Table of density and formation energy for 19 crystals of three elements. The calculations were done in GPAW 26.7.0 with LDA. For the mean atomic mass, the formula is all we need, so it isn't a result of the calculations.

| crystal | density (g/cm³) | mean atomic mass (u) | formation energy (eV/atom) |
|---|---|---|---|
| LaPtBi (half-Heusler) | 11.41 | 180.99 | -1.035 |
| SnPbTe2 (R-3m) | 7.75 | 145.28 | -0.314 |
| ZrHfIn (Ima2) | 10.04 | 128.18 | -0.168 |
| InHgS (P4/mmm) | 7.44 | 115.82 | 0.060 |
| In4As3P (P-43m) | 5.59 | 89.38 | -0.212 |
| GaInSe3 (P6_3/mmc) | 5.84 | 84.29 | -0.364 |
| Ga2InAs3 (P3m1) | 5.54 | 79.84 | -0.259 |
| Ga2AsBr (Pmn2_1) | 4.52 | 73.57 | -0.294 |
| AlAuS2 (P-3m1) | 7.17 | 72.02 | -0.510 |
| Zn2AsBr (R3m) | 5.07 | 71.40 | -0.391 |
| YTiGa (P4/nmm) | 5.65 | 68.83 | -0.442 |
| NbWS4 (P-3m1) | 6.38 | 67.50 | -1.133 |
| Cd4TeO7 (F-43m) | 6.14 | 57.44 | -1.118 |
| NbWO4 (I-4m2) | 8.79 | 56.79 | -2.600 |
| TiTaAl4 (Amm2) | 6.10 | 56.12 | -0.353 |
| Al2GeSe (I-42d) | 3.69 | 51.39 | -0.339 |
| K5TeCl3 (P-62m) | 1.87 | 47.72 | -1.512 |
| TiGeO4 (I4_1md) | 5.26 | 30.75 | -2.667 |
| ScAlN2 (P4/nmm) | 4.31 | 24.99 | -1.858 |

Of all crystals in the table, InHgS has the highest formation energy (0.060 eV/atom) and TiGeO4 the lowest formation energy (-2.667 eV/atom). Roughly speaking, formation energy follows mean atomic mass: a higher mean atomic mass mostly goes with a higher formation energy. Compare LaPtBi with Ga2AsBr: mean atomic mass is 180.99 u and 73.57 u, formation energy is -1.035 eV/atom and -0.294 eV/atom. So LaPtBi has the higher mean atomic mass but the lower formation energy. AlAuS2 also goes against the trend when compared with Al2GeSe. It has the higher mean atomic mass, 72.02 u to 51.39 u, and still its formation energy of -0.510 eV/atom is lower than the -0.339 eV/atom found for Al2GeSe. The mean atomic mass of NbWO4 (56.79 u) is almost that of TiTaAl4 (56.12 u), while the formation energy is -2.600 eV/atom for NbWO4 and -0.353 eV/atom for TiTaAl4. Among the crystals, 3 contain oxygen. Their mean formation energy is -2.128 eV/atom, against -0.570 eV/atom for the remaining ones.